Calculated distance to the site's neighbours, change in volume per atom and density of states near the Fermi level of point defects in crystals that contain silicon

Calculated distance to the site's neighbours, change in volume per atom and density of states near the Fermi level for 11 point defects in crystals that contain silicon are given in the table. The calculations used r2SCAN as implemented in the unnamed code.

```
crystal    crystal structure                      defect  mean distance to neighbours (Å)  change in volume (%)  DOS within 0.4 eV of the Fermi level (states/eV per atom)
PtSi                    Pnma                      25% Cu                           2.6273                  −2.5                                                      0.270
Hf3Si2                P4/mbm                    4.17% Nb                           2.7340                  −0.6                                                      0.604
Si2Ge5Sn                P3m1  Tl-doped, cell of 32 atoms                           2.5971                  −0.1                                                      0.075
Ta2Si                 I4/mcm                    6.25% As                           2.6412                   0.3                                                      0.547
TaW3Si7Ge                 Cm                    11.1% Ti                           2.6275                   0.3                                                      0.221
W2Si3Ge                 Cmmm  Nb-doped, cell of 24 atoms                           2.6351                   1.0                                                      0.177
CoCuSi4                 R-3m  Pd-doped, cell of 24 atoms                           2.4451                   1.2                                                      0.240
LaSi2               I4_1/amd  In-doped, cell of 30 atoms                           2.5661                   1.8                                                      0.440
FeSi               CsCl type  Sn-doped, cell of 32 atoms                           2.4645                   3.1                                                      0.513
Nb2Si3C5                Imm2                       20% B                           2.1048                   3.2                                                      0.346
CoSi2               fluorite                    6.25% Cd                           2.4461                   3.3                                                      0.409
```

The distance to the site's neighbours ranges from 2.1048 Å for Nb2Si3C5 with 20% B to 2.7340 Å for Hf3Si2 with 4.17% Nb. There is a general tendency for the distance to the site's neighbours to be smaller in crystals whose change in volume per atom is larger, with some departures. This does not hold for Ta2Si with 6.25% As and PtSi with 25% Cu. Although the change in volume per atom of Ta2Si with 6.25% As is larger (0.3 % compared with −2.5 %), its distance to the site's neighbours is larger (2.6412 Å compared with 2.6273 Å).